The maximum zone-centre phonon frequency without LO shift, minimum optical phonon frequency, density and formation energy of 17 crystals that contain yttrium were computed with MACE-MPA-0. MACE 0.3.16 was used for all runs, and the table shows the results.

```
crystal	structure	max. phonon at Γ, no LO shift (cm⁻¹)	min. optical phonon at Γ (cm⁻¹)	density (g/cm³)	formation energy (eV/atom)
YGa3InN5	Imm2	581.3	-275.51	7.0	-0.254
KYMgH6	P3m1	1313.5	-700.05	2.7	-0.306
YGa2N3	Cmcm	660.3	-282.71	6.3	-0.493
YAlInN3	P3m1	567.7	90.70	6.2	-0.743
YAg3Br6	Fm-3m	200.5	-74.23	4.4	-0.747
YScGaN3	Pm	587.6	79.16	5.5	-1.151
YSc3Ga2N6	Cm	610.8	85.93	4.5	-1.238
Y3AlO	Pm-3m	357.9	108.74	4.8	-1.427
Y4MgP4O	P-43m	484.1	65.57	4.0	-1.431
Y2Te2S	P-6m2	309.2	32.85	4.4	-1.499
LiYSeO	P3m1	475.5	74.12	4.1	-2.207
YInSiGeO7	P1	938.0	99.72	4.7	-2.580
LaYGa2O6	I-42m	697.6	-179.21	6.6	-2.790
Y2ScGaO6	R3	586.4	134.11	5.0	-3.177
LaYTi2O6	I-42m	586.1	-122.86	5.8	-3.317
Y2ZrSiO7	Cm	891.4	94.00	4.1	-3.452
La5YO9	P3m1	502.9	47.19	6.4	-3.594
```

Of all crystals in the table, YGa3InN5 has the highest density and KYMgH6 the lowest. The data give no clear trend between the minimum optical phonon frequency and the density. Negative entries in the phonon table mark imaginary frequencies. Where one appears, the structure is not stable in this form.